Calculated elastic constant C44 and minimum optical phonon frequency of 11 crystals that contain mercury are given below. Method: PBEsol. Program: VASP.

| crystal | structure | C44 (GPa) | min. optical phonon at Γ (cm⁻¹) |
|---|---|---|---|
| Hg5TeSeS3 | R3m | 11.77 | 14.70 |
| ZnHgSe2 | P-4m2 | 27.63 | 18.71 |
| Hg2TeS | R3m | 11.21 | 19.31 |
| Cd2HgTe2Se | P3m1 | 11.99 | 22.36 |
| Cd2HgTe3 | I-4m2 | 19.75 | 25.46 |
| Cd3HgSe4 | P-43m | 21.91 | 27.85 |
| Cu2HgSiSe4 | I-42m | 34.14 | 33.89 |
| HfCu2HgS4 | I-42m | 16.60 | 39.74 |
| Al2HgTe4 | I-4 | 25.14 | 41.98 |
| Ga2HgTe4 | I-4 | 25.39 | 42.23 |
| Hg2Ge | antifluorite | 1.19 | 66.16 |

The minimum optical phonon frequency of Hg2Ge, 66.16 cm⁻¹, is the highest in the table. That of Hg5TeSeS3, 14.70 cm⁻¹, is the lowest. Minimum optical phonon frequency and elastic constant C44 show no clear relation in this table. The 5 crystals that contain selenium have a mean minimum optical phonon frequency of 23.50 cm⁻¹, the others one of 39.15 cm⁻¹.